**Maximum zone-centre phonon frequency without LO shift, formation energy and elastic constant C12 across crystals of space group P4mm**

Table of maximum zone-centre phonon frequency without LO shift, formation energy and elastic constant C12 for 10 crystals of space group P4mm. The calculations were done in SevenNet 0.13.0 with SevenNet-l3i5. The column for mean atomic mass is just taken from the formula, no calculation involved.

```
crystal      mean atomic mass (u)  max. phonon at Γ, no LO shift (cm⁻¹)  formation energy (eV/atom)  C12 (GPa)
CaZrO3                      35.86                                   603                      -3.134      54.43
CoNi3Pt2Si6                 66.14                                   460                      -0.467     158.79
TiPbTeO2                    82.93                                   391                      -1.659      69.08
Fe3NiPtRu                   87.06                                   375                      -0.064     248.42
TiAlCoPt                    82.22                                   372                      -0.777     207.08
Mn3GaCo3Sn                  66.26                                   311                      -0.006     111.14
ScHf3Al12                   56.51                                   302                      -0.424      92.32
FeCu2MoSb2                  87.07                                   224                       0.263     124.32
CdFePtPb                   142.63                                   166                       0.252     107.79
MnCdFePb                   107.60                                   165                       0.483      94.19
```

- Of all crystals in the table, CaZrO3 has the highest maximum zone-centre phonon frequency without LO shift (603 cm⁻¹) and MnCdFePb the lowest maximum zone-centre phonon frequency without LO shift (165 cm⁻¹).
- In most cases the crystal with the higher formation energy has the lower maximum zone-centre phonon frequency without LO shift.
- CoNi3Pt2Si6 and TiPbTeO2 don't fit this. The formation energy of CoNi3Pt2Si6 is higher (-0.467 eV/atom vs. -1.659 eV/atom), but its maximum zone-centre phonon frequency without LO shift of 460 cm⁻¹ is higher than the 391 cm⁻¹ of TiPbTeO2.
- Splitting the table: the 4 crystals that contain iron average 232 cm⁻¹ in maximum zone-centre phonon frequency without LO shift, the rest 406 cm⁻¹.

Calculations of this kind don't show whether all of these crystals can be made, and some exist only on paper.